The table below lists the band gap, mean nearest-neighbour distance and density of 10 crystals that contain sulfur, calculated with r2SCAN+D3(BJ)-ATM in the unnamed code. Only the mean atomic mass is taken directly from the formula rather than from the calculations.

\begin{tabular}{lrrrrr}
\hline
crystal & structure & band gap (eV) & mean nearest-neighbour distance (Å) & mean atomic mass (u) & density (g/cm³) \\
\hline
CsCSN & Pnma & 4.74 & 1.7850 & 47.7 & 3.0 \\
ZrPtS4 & P2/m & 0.94 & 2.4483 & 69.1 & 5.5 \\
LaLuS3 & Pnma & 2.61 & 2.6771 & 82.0 & 5.7 \\
As2SeSBr2 & P2\_1/m & 1.41 & 2.4995 & 70.1 & 4.6 \\
ReMo3S8 & P-6m2 & 0.00 & 2.3989 & 60.9 & 5.6 \\
ZrTiS4 & P-3m1 & 0.58 & 2.4959 & 44.6 & 3.5 \\
LiTaS3 & R3c & 1.12 & 2.3624 & 56.8 & 5.0 \\
Zn2Hg2Te3S & Pmm2 & 0.31 & 2.5652 & 118.3 & 6.8 \\
Ti2SeS & P-6m2 & 0.00 & 2.5011 & 51.7 & 5.5 \\
In2SeS & Pmn2\_1 & 1.38 & 2.5658 & 85.2 & 5.5 \\
\hline
\end{tabular}

The mean nearest-neighbour distance is largest for LaLuS3 (2.6771 Å) and smallest for CsCSN (1.7850 Å). For most of the crystals, a higher mean atomic mass goes together with a larger mean nearest-neighbour distance. An exception is ZrPtS4: its mean atomic mass (69.1 u) is higher than that of Ti2SeS (51.7 u), yet its mean nearest-neighbour distance (2.4483 Å) is smaller than that of Ti2SeS (2.5011 Å).